# Calculated values of mean nearest-neighbour distance and density of states near the Fermi level across films that contain nitrogen

For 12 films that contain nitrogen, we calculated the mean nearest-neighbour distance and density of states near the Fermi level with PBEsol, using VASP, and the results are collected in the table below.

| crystal | crystal structure | film | mean nearest-neighbour distance (Å) | DOS within 0.2 eV of the Fermi level (states/eV per atom) |
|---|---|---|---|---|
| Ti2InN3(10-10) | P-3m1 | 10.6 Å | 1.986 | 0.3 |
| HfN(001) | rock salt | 11.3 Å | 2.207 | 0.3 |
| ZrTi2N3(001) | Immm | 9.2 Å | 2.089 | 0.4 |
| Ti2CN(010) | Pmmn | 4.2 Å | 2.055 | 0.4 |
| Zr2CN(11-20) | R-3m | 4.9 Å | 2.236 | 0.4 |
| Ta2WAsN2(10-10) | – | 9 Å, As at the surface | 2.152 | 0.4 |
| Ta2NbN3(010) | Amm2 | 7.3 Å | 2.132 | 0.5 |
| TaNbCN(11-20) | P3m1 | 7.5 Å | 2.096 | 0.7 |
| HfTi3N2(010) | Amm2 | 13.9 Å | 2.070 | 0.7 |
| TiMoN(110) | Imma | 5.9 Å | 1.963 | 0.8 |
| HfTiN(100) | Pmn2_1 | 6.2 Å | 2.023 | 1.0 |
| Ce2TeN(001) | – | 12 Å, N at the surface | 2.518 | 3.4 |

The mean nearest-neighbour distance ranges from 1.963 Å for TiMoN(110) up to 2.518 Å for Ce2TeN(001). The data give no clear sign that the density of states near the Fermi level depends on the mean nearest-neighbour distance in this set.